Calculated estimated Vickers hardness and Poisson's ratio of crystals that contain arsenic

For 9 crystals that contain arsenic, the estimated Vickers hardness and Poisson's ratio were calculated with PET-OMAD-S+D3(BJ), using UPET, and are collected in the following table.

| crystal | estimated Vickers hardness (GPa) | Poisson's ratio |
|---|---|---|
| Ga6SbAsP4 (Cm) | 6 | 0.26 |
| Ga5SbAs4 (Cm) | 5 | 0.27 |
| Al5In3As4P4 (P1) | 5 | 0.31 |
| Al2GaSb2As (I-4m2) | 5 | 0.28 |
| Al2In4B2Sb3As5 (C2) | 5 | 0.30 |
| Al3Ga2In5As10 (Pm) | 4 | 0.30 |
| AlGaIn3As5 (Cm) | 4 | 0.31 |
| In2AsP (P3m1) | 4 | 0.32 |
| AlGaInSbAs2 (C2) | 4 | 0.31 |

The Poisson's ratio ranges from 0.26 for Ga6SbAsP4 to 0.32 for In2AsP. Where the estimated Vickers hardness is higher, the Poisson's ratio is mostly lower. This does not hold for Al5In3As4P4 and Al3Ga2In5As10. The estimated Vickers hardness of Al5In3As4P4 is higher (5 GPa against 4 GPa), but its Poisson's ratio is higher, at 0.31 against 0.30. The 6 crystals that contain indium have a mean Poisson's ratio of 0.31, and the others one of 0.27.